## Crystals that contain palladium and their calculated elastic constant C11, mean nearest-neighbour distance and Poisson's ratio

The table lists the elastic constant C11, mean nearest-neighbour distance and Poisson's ratio of 11 crystals that contain palladium, calculated with PET-OMat-S in UPET.

| crystal | structure | C11 (GPa) | mean nearest-neighbour distance (Å) | Poisson's ratio |
|---|---|---|---|---|
| ZrPdTe4 | P-3m1 | 75.7 | 2.8145 | 0.298 |
| KPd2As2 | P4/mmm | 115.3 | 2.7389 | 0.287 |
| AlPd6BBi | P-6 | 159.6 | 2.4292 | 0.396 |
| Fe3Co2Pd | P4/mmm | 231.9 | 2.4923 | 0.325 |
| CoNi2Pd | I-4m2 | 235.3 | 2.5682 | 0.298 |
| FeNi4Pd2Pt | P4mm | 239.6 | 2.5355 | 0.305 |
| NiPd5 | P-3m1 | 240.5 | 2.6758 | 0.371 |
| ZrHfPd6 | P4/mmm | 243.2 | 2.8339 | 0.306 |
| PdRuSi | P-62m | 258.0 | 2.4234 | 0.379 |
| CoNi2Pd | P-6m2 | 306.4 | 2.4853 | 0.330 |
| FePdRh2 | P4mm | 315.5 | 2.6624 | 0.283 |

Within the present data, the mean nearest-neighbour distance gives no clear indication of the elastic constant C11. Among the entries, the highest elastic constant C11 belongs to FePdRh2, at 315.5 GPa, and the lowest to ZrPdTe4, at 75.7 GPa.